### Computed elastic constant C33, formation energy and lattice parameter a for crystals of space group R3m

Listed are 9 crystals of space group R3m with their elastic constant C33, formation energy and lattice parameter a, each calculated with PBE+D3(BJ) in SIESTA.

```
crystal  C33 (GPa)  formation energy (eV/atom)  a (Å)
Mg2BiCl      31.30                      -0.627   4.91
Mg2AsCl      22.08                      -0.846   4.41
RbLuAsI      53.74                      -1.350   4.28
BiSbSe3      56.30                      -0.362   4.13
LuTlPI       35.45                      -1.079   4.06
InBSbP      183.51                       0.118   3.93
MgSnN2      215.59                      -0.429   3.44
MgGeN2      291.25                      -0.553   3.23
MgSiN2      347.65                      -1.050   3.08
```

The elastic constant C33 and the lattice parameter a tend to move in opposite directions across the table. A counterexample is Mg2BiCl, whose elastic constant C33 of 31.30 GPa is higher than the 22.08 GPa of Mg2AsCl, while its lattice parameter a, 4.91 Å, is larger than the 4.41 Å found for Mg2AsCl. The elastic constant C33 decreases at each step of the series MgSiN2 347.65 GPa, MgGeN2 291.25 GPa, MgSnN2 215.59 GPa, where a single element moves down its group. Averaged over the 3 crystals that contain nitrogen, the elastic constant C33 is 284.83 GPa, against 63.73 GPa for the rest. The elastic constant C33 ranges from 22.08 GPa for Mg2AsCl to 347.65 GPa for MgSiN2.